Here are Fermi velocity, volume per atom and density for 8 crystals of two elements. The calculations used LDA and were carried out in VASP. The mean atomic mass is not a result of the calculations. It follows from the formula.

\begin{tabular}{lrrrrr}
\hline
crystal & structure & mean Fermi velocity (×10⁵ m/s) & mean atomic mass (u) & volume per atom (Å³) & density (g/cm³) \\
\hline
Si3C & R3m & 7.5 & 24.1 & 14.2 & 2.82 \\
NbN & wurtzite & 3.4 & 53.5 & 12.7 & 7.00 \\
GaSe & rock salt & 10.7 & 74.3 & 19.5 & 6.32 \\
Nb3Ru & Fm-3m & 5.4 & 94.9 & 15.9 & 9.90 \\
SnTe2 & CdI2 type & 9.5 & 124.6 & 29.7 & 6.97 \\
NiPt & WC type & 2.4 & 126.9 & 12.8 & 16.46 \\
LuSe & rock salt & 9.0 & 127.0 & 20.8 & 10.14 \\
ZrW & Cmmm & 5.4 & 137.5 & 17.6 & 13.01 \\
\hline
\end{tabular}

The Fermi velocity ranges from 2.4 ×10⁵ m/s for NiPt to 10.7 ×10⁵ m/s for GaSe. Crystals with a larger volume per atom mostly have a higher Fermi velocity as well. ZrW and Si3C are one exception to this. The volume per atom of ZrW is larger (17.6 Å³ against 14.2 Å³). Its Fermi velocity is lower (5.4 ×10⁵ m/s against 7.5 ×10⁵ m/s).